## Change in volume per atom and maximum gap near the Fermi level of point defects in crystals that contain carbon

The following table gives calculated change in volume per atom and maximum gap near the Fermi level for 12 point defects in crystals that contain carbon. The calculations used PBEsol and were carried out in the unnamed code.

| crystal | crystal structure | defect | change in volume (%) | max. gap near the Fermi level (eV) |
|---|---|---|---|---|
| Mg2C | antifluorite | Te-doped, cell of 48 atoms | 4.2 | 0.460 |
| SiC | R3m | Sn-doped, cell of 40 atoms | 2.4 | 1.691 |
| SiC2N4 | Pn-3m | Ge-doped, cell of 56 atoms | 2.2 | 2.644 |
| C | diamond | 6.25% N | 1.2 | 2.386 |
| Ge2SnC3 | Cc | N-doped, cell of 36 atoms | −0.2 | 1.304 |
| Si3SnC4 | P3m1 | Ga-doped, −1.5% biaxial strain in the (0001) plane, cell of 32 atoms | −0.4 | 0.927 |
| SnC | P6_3mc | 6.25% V, +0.8% biaxial strain in the (0001) plane | −0.9 | 0.681 |
| CsCuC2 | P4_2/mmc | N-doped, cell of 32 atoms | −1.1 | 1.363 |
| AgCSN | C2/c | B-doped, cell of 32 atoms | −1.6 | 2.194 |
| LaCO | C2/m | Y-doped, cell of 24 atoms | −2.3 | 2.845 |
| CdCN2 | R-3m | 25% Ga | −4.0 | 0.780 |
| InBiC3N6 | R3c | Si-doped, cell of 44 atoms | −4.8 | 1.182 |

The largest change in volume per atom in the table belongs to Te-doped Mg2C, and the smallest change in volume per atom belongs to Si-doped InBiC3N6. The change in volume per atom and the maximum gap near the Fermi level of these crystals do not follow each other in any clear way. Averaged over the 3 crystals that contain silicon, the change in volume per atom is 1.4 %, compared with −1.1 % for the remaining crystals.